### Films with (11-20) faces: mean nearest-neighbour distance and surface energy

Calculated with PET-MAD-S 1.6+D3(BJ) in UPET, the mean nearest-neighbour distance and surface energy of 10 films with (11-20) faces are collected in the table below.

\begin{tabular}{lrrrr}
\hline
crystal & crystal structure & film & mean nearest-neighbour distance (Å) & surface energy (J/m²) \\
\hline
CdSiN2(11-20) & R3m & 4.7 Å & 1.8020 & 1.06 \\
KAsF6(11-20) & R-3 & 7.4 Å & 1.8664 & 0.20 \\
Al2InBP4(11-20) & P3m1 & 7.5 Å & 2.2053 & 0.64 \\
ZnS(11-20) & wurtzite & 5.7 Å & 2.2655 & 0.69 \\
Sr2CaF6(11-20) & P-3m1 & 7.9 Å & 2.3540 & 0.74 \\
BaCaF4(11-20) & R-3m & 6.2 Å & 2.3562 & 0.61 \\
ZnSe(11-20) & wurtzite & 6.1 Å & 2.3900 & 0.57 \\
AlGaSbP(11-20) & R3m & 6.2 Å & 2.4126 & 0.84 \\
In5As2P3(11-20) & R3m & 6.3 Å & 2.5538 & 0.83 \\
AlGa2InSb4(11-20) & P3m1 & 6.6 Å & 2.6534 & 0.62 \\
\hline
\end{tabular}

Between the mean nearest-neighbour distance and the surface energy, no clear relation can be seen in these results. Of all entries, AlGa2InSb4(11-20) shows the largest mean nearest-neighbour distance and CdSiN2(11-20) the smallest, with 2.6534 Å and 1.8020 Å respectively.